Volume per atom and shear modulus of crystals of space group R-3m

Listed here are 19 crystals of space group R-3m, each with its volume per atom and shear modulus as calculated in VASP at the PBEsol level.

```json
[
  {"crystal": "ScNbC2", "volume per atom (Å³)": 11.485, "shear modulus (GPa)": 173},
  {"crystal": "NaHF2", "volume per atom (Å³)": 11.916, "shear modulus (GPa)": 11},
  {"crystal": "KYO2", "volume per atom (Å³)": 15.743, "shear modulus (GPa)": 54},
  {"crystal": "Sn2SeS", "volume per atom (Å³)": 24.947, "shear modulus (GPa)": 33},
  {"crystal": "ZnAg", "volume per atom (Å³)": 15.384, "shear modulus (GPa)": 30},
  {"crystal": "ZrTi2B6", "volume per atom (Å³)": 9.014, "shear modulus (GPa)": 253},
  {"crystal": "Mg", "volume per atom (Å³)": 22.531, "shear modulus (GPa)": 20},
  {"crystal": "CsLuCl4", "volume per atom (Å³)": 29.436, "shear modulus (GPa)": 8},
  {"crystal": "YAuO2", "volume per atom (Å³)": 16.167, "shear modulus (GPa)": 28},
  {"crystal": "TiTaC2", "volume per atom (Å³)": 10.473, "shear modulus (GPa)": 220},
  {"crystal": "ZrV2B6", "volume per atom (Å³)": 8.563, "shear modulus (GPa)": 224},
  {"crystal": "RbScS2", "volume per atom (Å³)": 23.544, "shear modulus (GPa)": 32},
  {"crystal": "Rb4HgP2", "volume per atom (Å³)": 38.903, "shear modulus (GPa)": 8},
  {"crystal": "BaSiF6", "volume per atom (Å³)": 12.907, "shear modulus (GPa)": 28},
  {"crystal": "LuHf2B6", "volume per atom (Å³)": 10.060, "shear modulus (GPa)": 239},
  {"crystal": "Ti3Co4Cu", "volume per atom (Å³)": 11.955, "shear modulus (GPa)": 40},
  {"crystal": "ZrTiN2", "volume per atom (Å³)": 10.571, "shear modulus (GPa)": 170},
  {"crystal": "NbMo2B6", "volume per atom (Å³)": 8.810, "shear modulus (GPa)": 169},
  {"crystal": "Sc2Ni3S2", "volume per atom (Å³)": 14.533, "shear modulus (GPa)": 50}
]
```

The volume per atom ranges from 8.563 Å³ for ZrV2B6 up to 38.903 Å³ for Rb4HgP2. Sorting the table by volume per atom shows the shear modulus mostly falling, so crystals with a larger volume per atom usually have a lower shear modulus. Sn2SeS and NaHF2 break the pattern: Sn2SeS has the larger volume per atom of the two (24.947 Å³ versus 11.916 Å³), and still its shear modulus (33 GPa) is higher than that of NaHF2 (11 GPa). Likewise, KYO2 has a larger volume per atom than BaSiF6, with 15.743 Å³ against 12.907 Å³, and still its shear modulus of 54 GPa is higher than the 28 GPa found for BaSiF6.